## Computed maximum gap near the Fermi level and substitution energy for lead-doped crystals

For 8 lead-doped crystals, the table gives the maximum gap near the Fermi level and substitution energy. These are calculated values, obtained with PBEsol in VASP.

\begin{tabular}{lrrrr}
\hline
crystal & crystal structure & defect & max. gap near the Fermi level (eV) & substitution energy (eV) \\
\hline
NbZn2BiN4 & Pm & Pb-doped, −0.75\% biaxial strain in the (010) plane, cell of 32 atoms & 0.531 & 0.517 \\
Ga5In2P7 & Imm2 & Pb-doped, cell of 28 atoms & 0.450 & 1.578 \\
SrLaGaO4 & I4mm & Pb-doped, cell of 35 atoms & 1.644 & 4.947 \\
ScAlGa2N4 & Pm & Pb-doped, cell of 32 atoms & 1.532 & 5.985 \\
GaBN2 & P3m1 & Pb-doped, cell of 48 atoms & 0.895 & 6.258 \\
Al3GaB2N6 & Cm & Pb-doped, cell of 36 atoms & 1.833 & 7.458 \\
Li3AlGa2O6 & C2/m & Pb-doped, cell of 48 atoms & 3.040 & 7.510 \\
LiAlO2 & R-3m & Pb-doped, −0.75\% biaxial strain in the (0001) plane, cell of 28 atoms & 3.060 & 10.184 \\
\hline
\end{tabular}

If you sort the crystals by maximum gap near the Fermi level, the substitution energy mostly increases along with it, though a few crystals break the pattern. Compare Pb-doped SrLaGaO4 and Pb-doped GaBN2. The maximum gap near the Fermi level is larger for Pb-doped SrLaGaO4 (1.644 eV against 0.895 eV), but the substitution energy of Pb-doped SrLaGaO4 is lower (4.947 eV against 6.258 eV), contrary to the trend. Averaged over the 4 crystals that contain aluminium, the substitution energy is 7.784 eV. For the rest of the table it is 3.325 eV. The substitution energy spans from 0.517 eV for Pb-doped NbZn2BiN4 to 10.184 eV for Pb-doped LiAlO2. The defects are neutral, and their energies are for atoms exchanged with the pure elements.